This table contains calculated values of maximum zone-centre phonon frequency without LO shift and formation energy for 16 crystals of four elements. All calculations were done in MACE using MACE-MPA-0.

| crystal | max. phonon at Γ, no LO shift (cm⁻¹) | formation energy (eV/atom) |
|---|---|---|
| KHf2SbO6 (I-42m) | 749 | −2.732 |
| Sr2TaAlS6 (C2/m) | 399 | −1.363 |
| YNbPb2O6 (Fm-3m) | 805 | −2.333 |
| BaAl2SnO6 (R32) | 722 | −2.426 |
| Au4SiPbSb4 (Amm2) | 358 | 0.097 |
| MgZn4Cd3O8 (Pm) | 529 | −1.529 |
| ZrHfPb2O6 (I4mm) | 767 | −2.654 |
| V3Co2RuSi3 (Imm2) | 320 | −0.170 |
| La2PtSiO6 (R-3) | 634 | −2.570 |
| NaLaHf2Te6 (Amm2) | 163 | −0.820 |
| K2MgSnO4 (F-43m) | 814 | −1.816 |
| Zr6GeSnC6 (R3m) | 611 | −0.069 |
| ZrTa6SiC4 (P-6m2) | 565 | −0.524 |
| CeTi2Ga2Sb (P4mm) | 219 | −0.308 |
| Gd4BiSbC4 (P4/mmm) | 511 | 0.245 |
| TaPb2SbO6 (P4/mmm) | 672 | −1.776 |

For most crystals in the table, a higher maximum zone-centre phonon frequency without LO shift corresponds to a lower formation energy. The trend is broken by Gd4BiSbC4 and NaLaHf2Te6. With 511 cm⁻¹, Gd4BiSbC4 has a higher maximum zone-centre phonon frequency without LO shift than NaLaHf2Te6 with 163 cm⁻¹, but the formation energy of Gd4BiSbC4 (0.245 eV/atom) is higher than that of NaLaHf2Te6 (−0.820 eV/atom).